The table lists the Poisson's ratio and lattice parameter a of 10 crystals of space group Pm that contain phosphorus, calculated with GFN1-xTB in tblite 0.8.0. Mean atomic mass is included as a quantity fixed by the formula, independent of the calculations.

```json
[
  {"crystal": "Al5Ga2InAs6P2", "mean atomic mass (u)": 56, "Poisson's ratio": 0.3094, "a (Å)": 5.6161},
  {"crystal": "Al4GaInB2P8", "mean atomic mass (u)": 35, "Poisson's ratio": 0.2951, "a (Å)": 7.5800},
  {"crystal": "AlGa2BiP4", "mean atomic mass (u)": 62, "Poisson's ratio": 0.2780, "a (Å)": 7.0392},
  {"crystal": "In2AsP", "mean atomic mass (u)": 84, "Poisson's ratio": 0.3584, "a (Å)": 7.3674},
  {"crystal": "AlGa3In2P6", "mean atomic mass (u)": 54, "Poisson's ratio": 0.2997, "a (Å)": 6.9814},
  {"crystal": "AlGa2In3P6", "mean atomic mass (u)": 58, "Poisson's ratio": 0.3132, "a (Å)": 7.0626},
  {"crystal": "Al8GaInP10", "mean atomic mass (u)": 36, "Poisson's ratio": 0.3019, "a (Å)": 6.8670},
  {"crystal": "Al7GaP8", "mean atomic mass (u)": 32, "Poisson's ratio": 0.2641, "a (Å)": 6.4554},
  {"crystal": "Al2Ga2SbAsP2", "mean atomic mass (u)": 57, "Poisson's ratio": 0.2993, "a (Å)": 6.9972},
  {"crystal": "In4AsP3", "mean atomic mass (u)": 78, "Poisson's ratio": 0.3430, "a (Å)": 6.9941}
]
```

- Of all entries, the Poisson's ratio is highest for In2AsP, at 0.3584, and lowest for Al7GaP8, at 0.2641.
- Crystals with a higher Poisson's ratio tend to have a higher mean atomic mass as well.
- The tendency does not hold for Al8GaInP10 and AlGa2BiP4. Although Al8GaInP10 has a higher Poisson's ratio (0.3019, against 0.2780 for AlGa2BiP4), its mean atomic mass of 36 u is lower than the 62 u of AlGa2BiP4.
- Al8GaInP10 (Poisson's ratio 0.3019, mean atomic mass 36 u) and Al2Ga2SbAsP2 (Poisson's ratio 0.2993, mean atomic mass 57 u) are nearly matched in the first property and distinct in the second.
- Averaged over the 7 crystals that contain indium, the Poisson's ratio is 0.3172. For the remaining crystals the mean is 0.2805.